## Crystals of two elements: degree of spin polarisation near the Fermi level, density and volume per atom

We calculate the degree of spin polarisation near the Fermi level, density and volume per atom of 7 crystals of two elements with PBEsol in VASP 6.6.1 and collect the values in the table below.

| crystal | degree of spin polarisation (%) | density (g/cm³) | volume per atom (Å³) |
|---|---|---|---|
| Ni4Ir5 (I4/mmm) | 0 | 17.40 | 12.7 |
| MnNi3 (I4/mmm) | 11 | 8.92 | 10.8 |
| Co2Pd (P-6m2) | 70 | 10.35 | 12.0 |
| ZrCo3 (Cu3Au type) | 69 | 8.90 | 12.5 |
| CoNi4 (C2/m) | 76 | 9.41 | 10.4 |
| MnCo (P4/mmm) | 28 | 9.36 | 10.1 |
| Fe2Pb (P6_3/mmc) | 63 | 11.64 | 15.2 |

CoNi4 has the highest degree of spin polarisation near the Fermi level in the table, 76 %, and Ni4Ir5 the lowest, 0 %. Across these crystals, the volume per atom does not follow the degree of spin polarisation near the Fermi level in any clear way. The mean degree of spin polarisation near the Fermi level is 61 % for the 4 crystals that contain cobalt and 25 % for all others.